### Point defects in crystals that contain aluminium: maximum atomic spin moment and distance to the site's neighbours

Below are 7 point defects in crystals that contain aluminium with their maximum atomic spin moment and distance to the site's neighbours. All values are calculated: PBEsol, run in VASP 6.6.1.

```
crystal     crystal structure                                           defect  max. spin moment of an atom (μB)  mean distance to neighbours (Å)
Al4Co2NiIr               Pmmm                                         12.5% Cu                               0.4                           2.4752
AlGa2N3                 I-4m2                       Ge-doped, cell of 30 atoms                               0.2                           2.2792
MnAlGe                 P4/nmm                                           25% Si                               1.7                           2.5685
AlNi                     P3m1                                         8.33% Fe                               2.5                           2.5933
Al2CoAg                P4/mmm  25% Ge, −2.4% biaxial strain in the (001) plane                               0.5                           2.4238
Sc2AlGaO6                  R3                       Pb-doped, cell of 40 atoms                               0.2                           2.3265
LaAlO3                   Imma                                         12.5% Ce                               1.0                           2.6663
```

Crystals with a larger maximum atomic spin moment mostly have a larger distance to the site's neighbours too. MnAlGe with 25% Si and LaAlO3 with 12.5% Ce go against this. MnAlGe with 25% Si has the larger maximum atomic spin moment (1.7 μB against 1.0 μB), yet its distance to the site's neighbours is smaller: 2.5685 Å against 2.6663 Å.